### Crystals of three elements: mean nearest-neighbour distance and formation energy

The mean nearest-neighbour distance and formation energy given here for 10 crystals of three elements are computed values. They come from PBE calculations carried out with VASP 6.6.1. The column for mean atomic mass needs no calculation. The formula of each crystal determines it.

```
crystal   structure  mean nearest-neighbour distance (Å)  formation energy (eV/atom)  mean atomic mass (u)
W3MoO12          P4                               1.8312                       -2.11                 52.47
HfPbO3         Amm2                               2.1182                       -2.58                 86.74
WMoN2            Cm                               2.1644                       -0.32                 76.95
ZrHf3N4        Cmmm                               2.2588                       -1.76                 85.34
Hg2NF           R3m                               2.2704                        0.16                108.55
MgCd4O5        R-3m                               2.3237                       -1.32                 55.39
Co3NiSi4         R3                               2.3251                       -0.57                 43.48
SiSnPb           Pm                               2.6477                        0.26                118.00
MgHfZn4        Pmma                               2.7119                       -0.17                 77.39
CuAg5Sn2         Pm                               2.9097                        0.01                105.04
```

Of all crystals listed, CuAg5Sn2 has the largest mean nearest-neighbour distance (2.9097 Å). W3MoO12 has the smallest mean nearest-neighbour distance (1.8312 Å). There is a tendency for formation energy and mean nearest-neighbour distance to move in the same direction. Crystals with a higher formation energy mostly show a larger mean nearest-neighbour distance. An example against the trend is WMoN2. Its formation energy of -0.32 eV/atom exceeds the -1.32 eV/atom of MgCd4O5. Its mean nearest-neighbour distance of 2.1644 Å is nonetheless smaller than that of MgCd4O5, which is 2.3237 Å.